### Point defects in crystals that contain palladium and their computed distance to the site's neighbours, change in volume per atom and density of states near the Fermi level

Using CP2K 2026.2 with PBE, the distance to the site's neighbours, change in volume per atom and density of states near the Fermi level were calculated for 12 point defects in crystals that contain palladium, and the table below presents them side by side.

| crystal | crystal structure | defect | mean distance to neighbours (Å) | change in volume (%) | DOS within 0.4 eV of the Fermi level (states/eV per atom) |
|---|---|---|---|---|---|
| LaPd2Ge2 | Fmmm | 25% Al, +1.6% biaxial strain in the (110) plane | 2.5370 | -0.41 | 0.628 |
| La2Pd3IrGe4 | P4mm | 25% Zn | 2.5505 | -0.27 | 0.625 |
| PdSe2 | Pa-3 | Bi-doped, cell of 24 atoms | 2.7591 | 1.72 | 0.569 |
| PdPb2 | I4/mcm | Au-doped, cell of 24 atoms | 3.0836 | 1.27 | 0.474 |
| PdRuSi4 | R-3m | Ga-doped, cell of 24 atoms | 2.7343 | 0.92 | 0.394 |
| HfTaPd2Si4 | Pm | 25% Pt, −1% biaxial strain in the (100) plane | 2.6011 | 0.00 | 0.368 |
| MgPd3 | I4/mmm | 16.7% Cd | 2.8843 | 4.15 | 0.337 |
| Ni3PdSi4 | Pm | 12.5% In | 2.6783 | 4.50 | 0.308 |
| PdPtSi2 | Pmc2_1 | 25% Sn, +2.4% biaxial strain in the (010) plane | 2.8309 | 6.86 | 0.288 |
| Al2AgPd | Heusler | 12.5% Si | 2.7664 | 0.62 | 0.250 |
| Pd2Si | P-62m | 16.7% Ge | 2.6840 | 1.34 | 0.238 |
| PdPt3Si4 | Amm2 | 8.33% Co | 2.4037 | -1.59 | 0.157 |

The density of states near the Fermi level does not appear to follow the change in volume per atom in any clear way for these crystals. A mean density of states near the Fermi level of 0.292 states/eV per atom is found for the 6 crystals that contain silicon, against 0.480 states/eV per atom for all the rest. The two ends of the table in density of states near the Fermi level are LaPd2Ge2 with 25% Al, with 0.628 states/eV per atom, and PdPt3Si4 with 8.33% Co, with 0.157 states/eV per atom, the former having the highest density of states near the Fermi level and the latter the lowest density of states near the Fermi level.